### Crystals of three elements: density and longitudinal speed of sound

For 6 crystals of three elements, the density and longitudinal speed of sound were obtained from r2SCAN calculations carried out with the unnamed plane-wave code, and the results are collected in the following table.

```
crystal      structure  density (g/cm³)  longitudinal speed of sound (km/s)
Cs2SnCl6         Fm-3m             3.44                                 2.4
ScAl3N4          P-43m             3.32                                 9.6
Ta4NbN5          P-6m2            13.65                                 7.1
Ga3InN4          P-43m             6.39                                 6.9
TiPdSi    half-Heusler             6.07                                 6.3
Ga3InSb4          Amm2             5.53                                 4.0
```

Among the crystals in the table, ScAl3N4 has the highest longitudinal speed of sound, at 9.6 km/s, while Cs2SnCl6 has the lowest, at 2.4 km/s. The values of the density and the longitudinal speed of sound vary independently of each other in this table, as far as can be seen. For the 3 crystals that contain nitrogen, the longitudinal speed of sound averages 7.9 km/s. The other crystals have a mean value of 4.2 km/s.